Comparing crystals of space group P-62m by density and lattice parameter a

Below you will find 6 crystals of space group P-62m. Their density and lattice parameter a were calculated with HSE06, and the unnamed code was the program used. The mean atomic mass in the table is not a calculated result. It follows directly from the chemical formula.

| crystal | density (g/cm³) | mean atomic mass (u) | a (Å) |
|---|---|---|---|
| InCu5 | 8.856 | 72.09 | 4.64 |
| InPd5 | 11.433 | 107.82 | 4.86 |
| TiO | 5.252 | 31.93 | 4.95 |
| Ta5NbN6 | 14.271 | 90.14 | 5.10 |
| TaNb5N6 | 9.653 | 60.79 | 5.11 |
| InAg5 | 9.885 | 109.03 | 5.11 |

- It is worth checking whether lattice parameter a and density are related. For these crystals, no clear link can be seen.
- Compare Ta5NbN6 and InAg5: their lattice parameter a is nearly the same (5.10 Å and 5.11 Å), but their density differs clearly (14.271 g/cm³ and 9.885 g/cm³).
- If we average separately, the 3 crystals that contain indium reach a mean lattice parameter a of 4.87 Å, and the rest reach 5.05 Å.